We calculated the effective electron mass and band gap for 8 crystals of three elements, using PBE in PySCF 2.15.1, and collected the results in the table that follows. The geometries used here come from an earlier relaxation with r2SCAN. Keep in mind that the mean atomic mass is fixed by the formula and isn't calculated.

| crystal | electron mass (mₑ) | mean atomic mass (u) | band gap (eV) |
|---|---|---|---|
| AlBN2 (P-4m2) | 0.414 | 16.45 | 2.7 |
| CsSnBr3 (cubic perovskite) | 0.128 | 98.27 | 0.6 |
| AlGa2As3 (P3m1) | 0.051 | 65.20 | 0.8 |
| AlGa2Sb3 (P3m1) | 0.023 | 88.62 | 0.3 |
| HfSi7C8 (Pm) | 0.423 | 29.45 | 1.6 |
| CsCaBr3 (cubic perovskite) | 0.328 | 82.54 | 4.5 |
| CsLi3S2 (P-3m1) | 0.420 | 36.31 | 2.7 |
| Al3As2P (P3m1) | 0.349 | 43.63 | 1.5 |

If you run down the column, CsCaBr3 has the largest band gap at 4.5 eV, and AlGa2Sb3 has the smallest at 0.3 eV. Looking across the table, a larger band gap tends to come with a larger effective electron mass.

An exception is CsCaBr3: its band gap is larger than that of HfSi7C8 (4.5 eV against 1.6 eV), yet its effective electron mass is smaller (0.328 mₑ against 0.423 mₑ). The 3 crystals that contain caesium have a mean band gap of 2.6 eV, while the others average 1.4 eV.